The values of mean nearest-neighbour distance and band gap in this table are calculated, not measured. They come from rev-vdW-DF2 runs in Quantum ESPRESSO 7.5 for 7 crystals of space group R3m that contain oxygen.

| crystal | mean nearest-neighbour distance (Å) | band gap (eV) |
|---|---|---|
| NiSO | 2.0456 | 0.00 |
| ZnSnO3 | 2.0491 | 0.00 |
| Bi2TeO2 | 2.5750 | 0.21 |
| AgPO3 | 1.6949 | 1.19 |
| AlGaO3 | 1.8583 | 1.94 |
| NaPO3 | 1.6616 | 2.73 |
| LiPO3 | 1.5665 | 3.07 |

The band gap tends to fall as the mean nearest-neighbour distance rises. Some crystals do not follow this. Bi2TeO2 has a larger mean nearest-neighbour distance than NiSO, at 2.5750 Å against 2.0456 Å. Yet its band gap is larger, at 0.21 eV against 0.00 eV. The mean band gap is 2.33 eV for the 3 crystals that contain phosphorus. It is 0.54 eV for the remaining ones.